Listed below are the Debye temperature and elastic constant C11 of 19 crystals of space group P-4m2. All values are calculated, with PBEsol as the method and the unnamed code as the program.

| crystal | elastic Debye temperature (K) | C11 (GPa) |
|---|---|---|
| ZrTiCo2Sb2 | 412.03 | 260.91 |
| GaInP2 | 350.01 | 135.64 |
| Ti2Al2Cu2PtIr | 305.71 | 293.19 |
| NbPt2Mo5 | 365.59 | 511.60 |
| In2AsP | 259.68 | 104.38 |
| ZrTiCo2As2 | 473.31 | 297.66 |
| Gd2O3 | 326.40 | 189.19 |
| ZnCuO2 | 332.46 | 198.13 |
| TaIr2Mo5 | 392.05 | 544.74 |
| In2Cu2SnSb | 175.82 | 93.78 |
| GaIn3Sb2As2 | 215.60 | 80.05 |
| Ga3CuP2Se2 | 342.58 | 139.70 |
| In2AsN | 264.66 | 135.42 |
| NbAl2W5 | 417.64 | 507.25 |
| Al2GaInSb4 | 247.89 | 92.01 |
| Ga2AsP | 377.35 | 149.48 |
| Zn2TeSe | 245.21 | 98.35 |
| AgInTe2 | 157.44 | 65.15 |
| Zn2SeO | 306.73 | 158.34 |

The highest Debye temperature in the table belongs to ZrTiCo2As2 (473.31 K), the lowest to AgInTe2 (157.44 K). Where the elastic constant C11 is higher, the Debye temperature is usually higher too. Ti2Al2Cu2PtIr and GaInP2 form an exception: the higher elastic constant C11 belongs to Ti2Al2Cu2PtIr (293.19 GPa, compared with 135.64 GPa), whereas its Debye temperature (305.71 K) is lower than that of GaInP2 (350.01 K).